What we had here were 9 films that contain lithium, and for each of them we calculated the electron affinity and ionisation energy with LDA, using GPAW 26.7.0. The structures we used had already been relaxed with PBE, a different method from the one used here.

| crystal | crystal structure | film | electron affinity (eV) | ionisation energy (eV) |
|---|---|---|---|---|
| LiGaTe2(11-20) | R3m | 19.8 Å | 5.1 | 5.236 |
| Li2SO4(100) | P2_1/c | 8.1 Å | 1.7 | 7.459 |
| LiP5(100) | Pna2_1 | 10.5 Å | 4.2 | 4.758 |
| Li2AlGaO4(010) | C2/m | 7.2 Å | 3.7 | 6.144 |
| LiAgF2(100) | Pmn2_1 | 9.4 Å | 5.3 | 6.330 |
| LiNbO2(11-20) | P6_3/mmc | 7.3 Å | 3.0 | 3.370 |
| Li2WGeO6(11-20) | R-3 | 10.1 Å | 4.8 | 6.885 |
| LiO(11-20) | P6_3/mmc | 7.9 Å | 3.1 | 4.828 |
| LiBC5(010) | – | 12 Å, C at the surface | 5.0 | 5.252 |

Here ionisation energy did not follow electron affinity in either direction in any clear way. For electron affinity, the range ran from 1.7 eV for Li2SO4(100) up to 5.3 eV for LiAgF2(100).